For this screening we calculated the minimum direct gaps of 7 crystals that contain nitrogen using PBE as implemented in Elk, and the results are collected in the table. Structural relaxation was done in a separate step with LDA, ahead of these calculations. Unlike the other columns, the mean atomic mass is taken straight from the formula.

| crystal | structure | minimum direct gap (eV) | mean atomic mass (u) |
|---|---|---|---|
| Li3N | P6_3/mmc | 2.21 | 8.7 |
| AlN | wurtzite | 4.37 | 20.5 |
| ScN | P6_3/mmc | 1.10 | 29.5 |
| Al3InN4 | Pm-3m | 3.46 | 31.5 |
| ScInN2 | P4/mmm | 1.11 | 46.9 |
| SrZrN2 | R-3m | 0.68 | 51.7 |
| NbN | I4_1md | 0.69 | 53.5 |

Crystals with a higher mean atomic mass mostly have a smaller minimum direct gap, though the trend is not strict. An exception to this trend shows up with AlN and Li3N. Although AlN has the higher mean atomic mass of the two (20.5 u against 8.7 u), its minimum direct gap is larger, at 4.37 eV against 2.21 eV. At the top of the range, the minimum direct gap of AlN is largest, at 4.37 eV. At the bottom sits SrZrN2, with 0.68 eV.